Density, mean nearest-neighbour distance and band gap of crystals that contain aluminium

What the table holds is the density, mean nearest-neighbour distance and band gap of 8 crystals that contain aluminium, and every value comes from a WC calculation run in SIESTA 5.4.2.

| crystal | structure | density (g/cm³) | mean nearest-neighbour distance (Å) | band gap (eV) |
|---|---|---|---|---|
| TaAl | CsCl type | 10.547 | 2.7704 | 0.00 |
| AlRu | CsCl type | 7.985 | 2.5861 | 0.00 |
| Al2GaInO6 | Cm | 5.332 | 1.8946 | 2.32 |
| AlIn3Sb3P | Amm2 | 5.112 | 2.6244 | 0.00 |
| Al2SbAs | P4/mmm | 4.891 | 2.7656 | 0.00 |
| AlGaO3 | C2/m | 4.712 | 1.8187 | 3.11 |
| AlGa2As3 | I-4m2 | 4.677 | 2.4663 | 0.83 |
| AlBN2 | P3m1 | 3.304 | 1.6487 | 4.09 |

There's a trend here: go to a larger band gap and the mean nearest-neighbour distance tends to be smaller.